This table gives calculated mean nearest-neighbour distance, formation energy and density for 6 crystals of space group Pmma. The method is PBE, and the calculations were done in VASP.

| crystal | mean nearest-neighbour distance (Å) | formation energy (eV/atom) | density (g/cm³) |
|---|---|---|---|
| NaLaZr2O6 | 2.169 | -3.21 | 5.31 |
| SiSn | 2.541 | 0.16 | 4.40 |
| ScVSi2 | 2.602 | -0.34 | 4.13 |
| ZrTiCu2 | 2.604 | -0.06 | 6.81 |
| InAg2Sb | 2.871 | 0.03 | 7.82 |
| In4Bi3Sb | 3.119 | 0.00 | 8.16 |

There is a broad trend in the table. A larger mean nearest-neighbour distance tends to go with a higher density, though not in every case. Compare ScVSi2 with NaLaZr2O6. With 2.602 Å against 2.169 Å, ScVSi2 has the larger mean nearest-neighbour distance. Its density, however, is lower, at 4.13 g/cm³ against 5.31 g/cm³. The density ranges from 4.13 g/cm³ for ScVSi2 to 8.16 g/cm³ for In4Bi3Sb. The mean nearest-neighbour distance of ScVSi2 is 2.602 Å, close to the 2.604 Å of ZrTiCu2. The density, however, is 4.13 g/cm³ for ScVSi2 and 6.81 g/cm³ for ZrTiCu2.